**Table of shear modulus and maximum zone-centre phonon frequency without LO shift for crystals that contain scandium**

The shear modulus and maximum zone-centre phonon frequency without LO shift in the following table are calculated values. They were obtained with PBEsol in the unnamed plane-wave code for 10 crystals that contain scandium.

```
crystal      structure  shear modulus (GPa)  max. phonon at Γ, no LO shift (cm⁻¹)
Sc3Al3Ga2Ir      P-62m                 75.4                                 382.4
Sc2AlIn2N5        C2/m                125.4                                 624.6
LaSc2BiO6           R3                 64.7                                 664.9
La2ScGaO6       P2_1/c                 80.3                                 673.4
ScInCu2O4        P-3m1                 41.9                                 729.5
Ba2ScNbO6       P4/mmm                 97.1                                 731.1
Sc2AlGaO6        P-6m2                 94.7                                 740.3
ScAl2InO6           Cm                 42.0                                 782.3
Sc2PC2          I4/mmm                111.8                                 913.7
SrScC4            C2/m                 42.0                                1722.3
```

In this table, the maximum zone-centre phonon frequency without LO shift and the shear modulus show no clear relation. Compare ScInCu2O4 and Ba2ScNbO6. Their maximum zone-centre phonon frequency without LO shift is almost equal, at 729.5 cm⁻¹ and 731.1 cm⁻¹, while the shear modulus is 41.9 GPa for ScInCu2O4 and 97.1 GPa for Ba2ScNbO6.